None of the values in this table are measured. The elastic constant C44 and lattice parameter a of these 8 crystals of space group P3m1 that contain carbon come from PET-OMat-S calculations carried out in UPET.

```
crystal	C44 (GPa)	a (Å)
PtSnPb4C4	3.1	3.74
Si3Ge2PbC2	48.9	3.68
TiMo3C4	88.8	3.55
TiSnPbC	21.7	3.51
Zr3HfAl2C2	83.6	3.30
Nb3WMo2C3	90.4	3.10
NbVC	55.7	3.03
V3Al2WC2	132.2	2.94
```

Here elastic constant C44 and lattice parameter a tend to go in opposite directions: where the elastic constant C44 is higher, the lattice parameter a is mostly smaller. The tendency does not hold everywhere. Take TiMo3C4 and NbVC: TiMo3C4 has the higher elastic constant C44, 88.8 GPa against 55.7 GPa, but its lattice parameter a of 3.55 Å is larger than the 3.03 Å of NbVC. If we sort the table by lattice parameter a, PtSnPb4C4 comes out on top with 3.74 Å and V3Al2WC2 at the bottom with 2.94 Å. It helps to group the crystals. Those that contain lead, 3 in all, have a mean lattice parameter a of 3.64 Å, while the others come to 3.18 Å.